The table below lists minimum direct gap, electron affinity and ionisation energy for 13 single layers, all calculated at the PBE0@PBE level with GPAW. Before these calculations, all structures were relaxed with PBEsol.

\begin{tabular}{lrrr}
\hline
crystal & minimum direct gap (eV) & electron affinity (eV) & ionisation energy (eV) \\
\hline
SnO2 & 5.622 & 4.977 & 10.085 \\
SnSe2 & 2.488 & 4.716 & 6.793 \\
SnS2 & 3.420 & 4.566 & 7.675 \\
HfSe2 & 3.046 & 4.314 & 6.213 \\
WO2 & 3.390 & 4.167 & 7.013 \\
PbP & 1.587 & 4.158 & 5.745 \\
Sb2Se3 & 1.929 & 3.847 & 5.705 \\
Sb2Te3 & 1.767 & 3.587 & 5.349 \\
MoS2 & 2.975 & 3.465 & 6.440 \\
GeP & 3.130 & 3.242 & 6.217 \\
WS2 & 3.135 & 3.145 & 6.279 \\
GaS & 4.596 & 3.124 & 7.169 \\
NbSeSBr2 & 3.075 & 2.880 & 5.936 \\
\hline
\end{tabular}

The largest minimum direct gap in the table belongs to SnO2, at 5.622 eV, and the smallest to PbP, at 1.587 eV. In general, the minimum direct gap is larger where the ionisation energy is higher, with some exceptions. For SnSe2 and GeP, things go the other way: SnSe2 leads in ionisation energy with 6.793 eV against 6.217 eV, but its minimum direct gap is smaller, at 2.488 eV compared with 3.130 eV. MoS2 and NbSeSBr2 also go against the tendency. Although the ionisation energy of MoS2 is higher (6.440 eV against 5.936 eV), its minimum direct gap of 2.975 eV is smaller than the 3.075 eV found for NbSeSBr2.